We calculated the mean nearest-neighbour distance, longitudinal speed of sound, Young's modulus and lattice parameter c of 6 crystals with the wurtzite structure that contain nitrogen at the PET-OMat-S level with UPET. The values are listed in the table below.

| crystal | mean nearest-neighbour distance (Å) | longitudinal speed of sound (km/s) | Young's modulus (GPa) | c (Å) |
|---|---|---|---|---|
| TaN | 1.99 | 4.52 | 30 | 6.06 |
| InN | 2.18 | 5.39 | 144 | 5.79 |
| WN | 2.02 | 5.55 | 250 | 6.41 |
| GaN | 1.97 | 7.44 | 286 | 5.24 |
| AlN | 1.90 | 10.51 | 304 | 5.01 |
| BN | 1.57 | 15.79 | 837 | 4.22 |

Sorting by Young's modulus and sorting by longitudinal speed of sound lead to identical orders for all crystals listed. In the series BN 837 GPa, AlN 304 GPa, GaN 286 GPa, InN 144 GPa, only one element is replaced by the next heavier member of its group, and the Young's modulus diminishes with every substitution.